**Band gap, electron affinity and surface energy in films that contain gallium**

The table below lists 17 films that contain gallium. For each crystal it gives the band gap, electron affinity and surface energy. All values were calculated with LDA in VASP.

| crystal | crystal structure | film | band gap (eV) | electron affinity (eV) | surface energy (J/m²) |
|---|---|---|---|---|---|
| AgGaS2(110) | I-42d | 7.9 Å | 1.7 | 4.46 | 0.542 |
| GaSb(11-20) | wurtzite | 12.8 Å | 0.6 | 4.16 | 0.584 |
| Ga2S3(100) | Imm2 | 5.4 Å | 2.0 | 4.33 | 0.651 |
| GaInAsN(11-20) | R3m | 3.7 Å | 1.7 | 3.88 | 0.672 |
| GaAs(10-10) | wurtzite | 13.7 Å | 0.8 | 4.18 | 0.686 |
| GaBP2(11-20) | R3m | 3.5 Å | 1.5 | 4.36 | 0.724 |
| Ga2O3(100) | C2/m | 11.8 Å | 2.4 | 4.94 | 0.748 |
| Ga3AsP2(100) | I-4m2 | 3.9 Å | 1.6 | 3.81 | 0.750 |
| GaIn2P3(100) | Imm2 | 8.0 Å | 1.2 | 4.26 | 0.811 |
| GaAl3As4(11-20) | R3m | 8.0 Å | 1.0 | 4.46 | 0.865 |
| Al2Ga2As3P(11-20) | R3m | 7.9 Å | 1.0 | 4.44 | 0.872 |
| AlGaPN(11-20) | P3m1 | 5.2 Å | 1.4 | 4.09 | 0.915 |
| AlGa4As3P2(11-20) | R3m | 5.9 Å | 0.2 | 5.20 | 0.925 |
| LiGaO2(11-20) | R-3m | 5.8 Å | 2.5 | 3.75 | 1.829 |
| GaN(110) | zinc blende | 7.9 Å | 1.6 | 4.42 | 2.186 |
| Ga3AlN4(010) | Cm | 7.9 Å | 2.0 | 3.97 | 2.242 |
| ScGaN2(11-20) | R-3m | 6.2 Å | 1.1 | 3.23 | 2.344 |

Next, compare the electron affinity with the surface energy. In this table, the two show no clear relation. Which crystal has the largest electron affinity? The answer is AlGa4As3P2(11-20), with 5.20 eV. The smallest electron affinity is found for ScGaN2(11-20), with 3.23 eV.